This update covers 12 silicon-doped crystals, with the maximum gap near the Fermi level and distance to the site's neighbours of each calculated with PBEsol in VASP 6.6.1.

<table>
<tr><th>crystal</th><th>crystal structure</th><th>defect</th><th>max. gap near the Fermi level (eV)</th><th>mean distance to neighbours (Å)</th></tr>
<tr><td>Sc3InN4</td><td>I4/mmm</td><td>Si-doped, cell of 32 atoms</td><td>0.5</td><td>2.0855</td></tr>
<tr><td>ZrHf3O8</td><td>Amm2</td><td>Si-doped, cell of 24 atoms</td><td>3.9</td><td>1.7023</td></tr>
<tr><td>CaMg2As2</td><td>P-3m1</td><td>Si-doped, cell of 30 atoms</td><td>1.0</td><td>2.8084</td></tr>
<tr><td>Al4SbAsP2</td><td>Pmm2</td><td>Si-doped, cell of 32 atoms</td><td>0.3</td><td>2.3986</td></tr>
<tr><td>InAlN2</td><td>P3m1</td><td>Si-doped, cell of 32 atoms</td><td>0.3</td><td>1.8367</td></tr>
<tr><td>KBiF6</td><td>P4_2/mcm</td><td>Si-doped, cell of 32 atoms</td><td>5.2</td><td>1.6978</td></tr>
<tr><td>ZnSnO3</td><td>R3c</td><td>Si-doped, cell of 40 atoms</td><td>1.3</td><td>1.8578</td></tr>
<tr><td>GaAl3N4</td><td>Cm</td><td>Si-doped, cell of 32 atoms</td><td>3.5</td><td>1.7850</td></tr>
<tr><td>Al4InSb5</td><td>R3m</td><td>Si-doped, cell of 30 atoms</td><td>0.9</td><td>2.4627</td></tr>
<tr><td>Al2SbAs</td><td>R3m</td><td>Si-doped, cell of 28 atoms</td><td>0.6</td><td>2.5297</td></tr>
<tr><td>ScAl2InN4</td><td>I-4</td><td>Si-doped, −1% biaxial strain in the (001) plane, cell of 32 atoms</td><td>2.6</td><td>1.8223</td></tr>
<tr><td>AlGaCu2O4</td><td>P-3m1</td><td>Si-doped, cell of 32 atoms</td><td>1.1</td><td>1.8243</td></tr>
</table>

- On the whole, the distance to the site's neighbours goes down as the maximum gap near the Fermi level goes up, although some crystals may not fit the trend.
- A case that breaks the pattern is Si-doped CaMg2As2 next to Si-doped InAlN2. Its maximum gap near the Fermi level is larger, 1.0 eV compared with 0.3 eV, and still its distance to the site's neighbours is larger, 2.8084 Å compared with 1.8367 Å.
- Splitting the table, we find a mean maximum gap near the Fermi level of 0.6 eV for the 3 crystals that contain antimony and 2.2 eV for the others.